The table lists maximum atomic spin moment and maximum gap near the Fermi level for 8 nitrogen interstitials in crystals that contain nitrogen. All values were calculated with HSE06@PBE in GPAW. Structure relaxation was done separately, with PBE.

```
crystal,crystal structure,defect,max. spin moment of an atom (μB),max. gap near the Fermi level (eV)
Al2GaBN4,Aem2,"N interstitial, cell of 33 atoms",0.25,2.6
Si3N4,P31c,"N interstitial, cell of 29 atoms",0.19,2.5
Si2GeN4,Pm,"N interstitial, cell of 29 atoms",0.17,2.3
Al2Ga3InN6,Cm,"N interstitial, cell of 25 atoms",0.22,2.0
ZrSi5N8,I-4,"N interstitial, cell of 29 atoms",0.15,1.7
AlGaInN3,P3m1,"N interstitial, cell of 37 atoms",0.22,1.6
GaN,wurtzite,"N interstitial, +3.6% biaxial strain in the (0001) plane, cell of 37 atoms",0.21,1.5
InAlN2,P3m1,"N interstitial, cell of 37 atoms",0.22,1.2
```

The maximum atomic spin moment and the maximum gap near the Fermi level show no clear relation in this table. Averaged over the 3 crystals that contain indium, the maximum gap near the Fermi level is 1.6 eV. The remaining crystals give 2.1 eV. Of all entries, the N interstitial in Al2GaBN4 has the largest maximum gap near the Fermi level (2.6 eV). The N interstitial in InAlN2 has the smallest (1.2 eV).